# Crystals that contain antimony: bulk modulus, formation energy, shear modulus and Debye temperature

Using rVV10 in the unnamed plane-wave code, the bulk modulus, formation energy, shear modulus and Debye temperature were calculated for 7 crystals that contain antimony, and these values make up the table below.

```
crystal       structure  bulk modulus (GPa)  formation energy (eV/atom)  shear modulus (GPa)  elastic Debye temperature (K)
Hg3Sb2S2Cl8        C2/m                27.7                       −0.81                   10                            160
Hg3BiSbS2Cl8         Cm                29.6                       −0.85                   10                            157
NiSbS3             C2/m                61.0                       −0.22                   13                            213
Ga4BiSb3           I4mm                30.7                        0.03                    9                            129
Sb4TeSe5             Cm                37.3                       −0.24                   22                            210
Sb4Te4SeS          P2/m                35.7                       −0.20                   21                            196
BiSbAs2O8            Pm                47.5                       −1.37                   26                            292
```

The shear modulus and the Debye temperature appear to be linked, since a higher shear modulus generally comes with a higher Debye temperature in this set. When Sb4TeSe5 and NiSbS3 are compared, the tendency is reversed: Sb4TeSe5 has the higher shear modulus, 22 GPa against 13 GPa, yet its Debye temperature is lower, 210 K against 213 K. The Debye temperature ranges from 129 K for Ga4BiSb3, which has the lowest Debye temperature, up to 292 K for BiSbAs2O8, which has the highest Debye temperature.